Listed below are band gap, work function and surface energy of 9 films that contain lead. All values were calculated with PBEsol using VASP.

| crystal | crystal structure | film | band gap (eV) | work function (eV) | surface energy (J/m²) |
|---|---|---|---|---|---|
| Si7Pb(11-20) | R3m | 9.9 Å | 0.0 | 4.5 | 1.155 |
| Pb2TeS(11-20) | R-3m | 6.5 Å | 0.0 | 4.4 | 0.548 |
| SrPb(010) | Cmcm | 6.1 Å | 0.0 | 2.3 | 0.364 |
| Sn3PbO8(010) | Cmmm | 3.4 Å | 0.0 | 6.3 | 1.345 |
| RuPb2(100) | rutile | 13.5 Å | 0.0 | 3.9 | 1.043 |
| RhPb(10-10) | P6/mmm | 8.2 Å | 0.0 | 4.1 | 1.064 |
| Pb2SeS(11-20) | R-3m | 6.4 Å | 0.0 | 4.4 | 0.611 |
| HgSnPb2(010) | Cm | 6.8 Å | 0.0 | 3.8 | 0.333 |
| MoPb2(0001) | P6_222 | 10.1 Å | 0.0 | 3.8 | 0.150 |

Surface energy ranges from 0.150 J/m² for MoPb2(0001) to 1.345 J/m² for Sn3PbO8(010). As a rule, though not in every case, the crystals with a higher surface energy also have a larger work function. An exception is RuPb2(100). Its surface energy, 1.043 J/m², is higher than that of Pb2TeS(11-20), 0.548 J/m², but its work function, 3.9 eV, is smaller than the 4.4 eV of Pb2TeS(11-20).